## Computed mean nearest-neighbour distance and density across crystals of four elements

The values below are mean nearest-neighbour distance and density of 11 crystals of four elements, computed with PET-OMAD-S as implemented in UPET. Values of mean atomic mass follow from each formula and are not outputs of the calculations.

| crystal | structure | mean nearest-neighbour distance (Å) | mean atomic mass (u) | density (g/cm³) |
|---|---|---|---|---|
| CaVAsO6 | Cm | 1.7746 | 29.1 | 3.32 |
| Cs2AgSbCl6 | Fm-3m | 2.8611 | 70.8 | 3.98 |
| Zr2TiGeO8 | Cm | 1.8868 | 35.9 | 4.56 |
| YAlGaN3 | Cc | 1.9577 | 37.9 | 4.95 |
| ZnBeTeSe | I-4m2 | 2.3609 | 70.2 | 5.25 |
| Be3HgSe2S2 | R3m | 2.1848 | 56.2 | 5.25 |
| Cd6Te4SeS | P3 | 2.6609 | 108.0 | 5.70 |
| Zr2HfTaGe4 | Pmmm | 2.6926 | 104.1 | 9.62 |
| ZrHfCN | Cm | 2.2757 | 73.9 | 10.21 |
| ZrHf3Ti2N6 | C2/m | 2.1676 | 67.2 | 10.32 |
| Ta3Nb3P2N4 | P1 | 2.2609 | 78.3 | 10.45 |

The mean nearest-neighbour distance generally follows the mean atomic mass: a higher mean atomic mass mostly comes with a larger mean nearest-neighbour distance. Cd6Te4SeS has a higher mean atomic mass than Cs2AgSbCl6 (108.0 u against 70.8 u), yet its mean nearest-neighbour distance is smaller: 2.6609 Å against 2.8611 Å.